All values in the table were calculated with LDA in CP2K 2026.2 and give the mean nearest-neighbour distance and band gap of 9 crystals of space group P-43m.

| crystal | mean nearest-neighbour distance (Å) | band gap (eV) |
|---|---|---|
| Sn3C5 | 1.834 | 0.000 |
| In4AsN3 | 2.238 | 0.000 |
| Cd3HgSe4 | 2.618 | 0.000 |
| Mg3Cu3P4 | 2.389 | 0.000 |
| Mg3Cu3As4 | 2.477 | 0.000 |
| Mg3Cu3Sb4 | 2.652 | 0.000 |
| Zn4S3O | 2.120 | 0.961 |
| AlGa3P4 | 2.342 | 1.463 |
| K5Na3S4 | 2.986 | 2.329 |

The mean nearest-neighbour distance is largest for K5Na3S4 (2.986 Å) and smallest for Sn3C5 (1.834 Å). For these crystals, mean nearest-neighbour distance and band gap are not clearly related. Going down the group in Mg3Cu3P4 2.389 Å, Mg3Cu3As4 2.477 Å, Mg3Cu3Sb4 2.652 Å, with only one element replaced, the mean nearest-neighbour distance increases throughout.